The values in the table are computed ones: the band gaps of 8 crystals that contain arsenic, from PW91 runs in FLEUR MaX-R8.1. The crystal structures were relaxed beforehand with PBEsol, a different method from the one used for these values. Unlike the other columns, the mean atomic mass needs no calculation. It follows from the formula.

| crystal | mean atomic mass (u) | band gap (eV) |
|---|---|---|
| Ga2SbAs (P-4m2) | 84.03 | 0.00 |
| Li4AsH (I4_1/a) | 17.28 | 0.98 |
| Al2GaAs3 (P3m1) | 58.08 | 1.09 |
| Ga3As2P (P3m1) | 65.00 | 0.79 |
| Al3As2P (P3m1) | 43.63 | 1.40 |
| In3As2P (P3m1) | 87.55 | 0.00 |
| NaAs (P4/mmm) | 48.96 | 0.00 |
| NaSn2AsBr2 (P-6m2) | 82.52 | 0.00 |

The band gap falls step by step in the series Al3As2P 1.40 eV, Ga3As2P 0.79 eV, In3As2P 0.00 eV, where only one element changes, each time to the one below it in the same group. A lower mean atomic mass is usually found in the crystals with a larger band gap, although not in every case. The tendency does not hold for Ga3As2P and NaAs. The band gap of Ga3As2P is larger, 0.79 eV compared with 0.00 eV, but its mean atomic mass, 65.00 u, is higher than that of NaAs, 48.96 u.

As a rule, PW91 underestimates band gaps compared with measurement.